**Outward shift of the neighbours, defect formation energy and gap between filled and empty levels of point defects in crystals that contain oxygen**

This table gives calculated outward shift of the neighbours, defect formation energy and gap between filled and empty levels for 15 point defects in crystals that contain oxygen. All values come from r2SCAN calculations that we run in VASP.

```
crystal	crystal structure	defect	mean outward shift of neighbours (Å)	defect formation energy (eV)	gap between filled and empty levels (eV)
CsP2H5O8	P-1	O vacancy (site 7 of 8), cell of 31 atoms	-1.023	3.6	6.4
YAuO2	P6_3/mmc	O vacancy, cell of 31 atoms	-0.179	3.9	2.9
Mg2ZnO3	P2_1/m	O vacancy (next to 3 Mg and 3 Zn), cell of 23 atoms	-0.047	5.6	2.7
MgZn2O3	I-4m2	O vacancy (next to 2 Mg and 2 Zn), cell of 29 atoms	-0.108	5.2	2.3
MgZn3O4	P3m1	Mg-on-Zn antisite (site 1 of 6), cell of 48 atoms	-0.015	-2.6	1.7
YTaO4	P2/c	Y-on-Ta antisite, cell of 24 atoms	0.202	4.2	0.8
NbAlO4	P2_12_12	O vacancy (next to 1 Al and 2 Nb), cell of 23 atoms	-0.001	6.7	0.4
Y2TaNbO8	C2	Y vacancy (site 2 of 2), cell of 23 atoms	0.168	15.9	0.2
La2O3	Ia-3	La vacancy (site 1 of 2), cell of 39 atoms	0.475	14.1	0.0
Mg2Zn2CdO5	Cm	Mg vacancy (site 2 of 2), cell of 29 atoms	0.222	8.9	0.0
MgSb2O6	P4_2/mnm	Sb-on-Mg antisite, cell of 36 atoms	0.106	7.7	0.0
Zn2SnO4	spinel	Zn vacancy, cell of 27 atoms	0.166	6.4	0.0
ScBiSO2	P-6m2	Sc vacancy, cell of 29 atoms	0.378	10.4	0.0
Mg4SiSnO8	F-43m	Mg vacancy, cell of 27 atoms	0.137	9.3	0.0
Ta2O5	Cmmm	Ta vacancy, cell of 27 atoms	-0.082	14.5	0.0
```

Crystals with a larger gap between filled and empty levels tend to have a smaller outward shift of the neighbours. The Y-on-Ta antisite in YTaO4 does not follow this trend. Its gap between filled and empty levels is larger than that of the Ta vacancy in Ta2O5 (0.8 eV against 0.0 eV), but its outward shift of the neighbours is larger (0.202 Å against -0.082 Å). The largest outward shift of the neighbours we find is that of the La vacancy in La2O3, 0.475 Å, and the smallest outward shift of the neighbours is that of the O vacancy in CsP2H5O8, -1.023 Å.